For this exercise we calculated the density and volume per atom of 11 crystals that contain oxygen with PBE, using VASP 6.6.1, and collected the results in the table.

<table>
<tr><th>crystal</th><th>structure</th><th>density (g/cm³)</th><th>volume per atom (Å³)</th></tr>
<tr><td>Sb3O</td><td>P6_3/mmc</td><td>6.997</td><td>22.62</td></tr>
<tr><td>Ca3O</td><td>I4/mmm</td><td>2.057</td><td>27.50</td></tr>
<tr><td>HfO2</td><td>P4_2/mnm</td><td>9.196</td><td>12.67</td></tr>
<tr><td>KCaHfSbO6</td><td>Imm2</td><td>5.878</td><td>13.43</td></tr>
<tr><td>ZrPbO4</td><td>P4/mmm</td><td>8.262</td><td>12.14</td></tr>
<tr><td>TiO2</td><td>Pc</td><td>4.131</td><td>10.70</td></tr>
<tr><td>Rb4O</td><td>I-43m</td><td>1.825</td><td>65.13</td></tr>
<tr><td>Ti3BiO3</td><td>P-6m2</td><td>5.224</td><td>18.19</td></tr>
<tr><td>SiO2</td><td>R32</td><td>2.031</td><td>16.37</td></tr>
<tr><td>Zn3O</td><td>P-62m</td><td>3.338</td><td>26.38</td></tr>
<tr><td>CeHf2O6</td><td>P-3m1</td><td>9.313</td><td>11.75</td></tr>
</table>

- Crystals with a larger volume per atom mostly have a lower density, although this is a tendency rather than a strict rule.
- Compare Sb3O with TiO2. Although Sb3O has the larger volume per atom of the two (22.62 Å³ against 10.70 Å³), its density of 6.997 g/cm³ is higher than the 4.131 g/cm³ of TiO2.
- Why is Sb3O denser than TiO2 when its volume per atom is larger? Density is the mean atomic mass divided by the volume per atom, and the mean atomic mass of Sb3O, 95.32 u, is well above the 26.62 u of TiO2. That is the full explanation.
- Of the crystals in the table, Rb4O has the largest volume per atom, 65.13 Å³, and TiO2 has the smallest, 10.70 Å³.

With PBE, volumes are usually a little larger than measured, so the densities are a little too low.